## Band gap, mean nearest-neighbour distance, effective hole mass and density of crystals that contain antimony

Each row is one of 10 crystals that contain antimony, with its calculated band gap, mean nearest-neighbour distance, effective hole mass and density. The method was LDA, and the program was Quantum ESPRESSO.

| crystal | structure | band gap (eV) | mean nearest-neighbour distance (Å) | hole mass (mₑ) | density (g/cm³) |
|---|---|---|---|---|---|
| YPtSb | half-Heusler | 0.4 | 2.8043 | 0.110 | 9.922 |
| Nb2Fe2SbAs | P-4m2 | 0.4 | 2.4720 | 0.983 | 8.726 |
| B2SbAs | P-4m2 | 0.4 | 2.1426 | 0.237 | 5.899 |
| B3SbAsP | Imm2 | 0.5 | 2.0496 | 0.243 | 5.170 |
| GaAlSb2 | P-4m2 | 0.4 | 2.6294 | 0.097 | 5.029 |
| Al2InSb3 | Imm2 | 0.9 | 2.6617 | 0.134 | 4.930 |
| Al3InSb4 | P-43m | 0.9 | 2.6646 | 0.152 | 4.795 |
| Al3InSb4 | R3m | 0.8 | 2.6556 | 0.142 | 4.786 |
| Al4Sb3As | P-43m | 0.8 | 2.5437 | 0.177 | 4.239 |
| Al4SbAs3 | P-43m | 0.6 | 2.4782 | 0.198 | 3.960 |

No crystal in the table exceeds Nb2Fe2SbAs in effective hole mass, at 0.983 mₑ. None falls below GaAlSb2, at 0.097 mₑ. Crystals with a larger mean nearest-neighbour distance tend to have a smaller effective hole mass. Al3InSb4 (P-43m) breaks the tendency. With 2.6646 Å, its mean nearest-neighbour distance is larger than the 2.6294 Å of GaAlSb2. Its effective hole mass of 0.152 mₑ is larger than the 0.097 mₑ of GaAlSb2. Nb2Fe2SbAs and Al4SbAs3 match in mean nearest-neighbour distance (2.4720 Å, 2.4782 Å) but not in effective hole mass (0.983 mₑ, 0.198 mₑ). Split the table. The 6 crystals that contain aluminium average 0.150 mₑ in effective hole mass, the remaining ones 0.393 mₑ.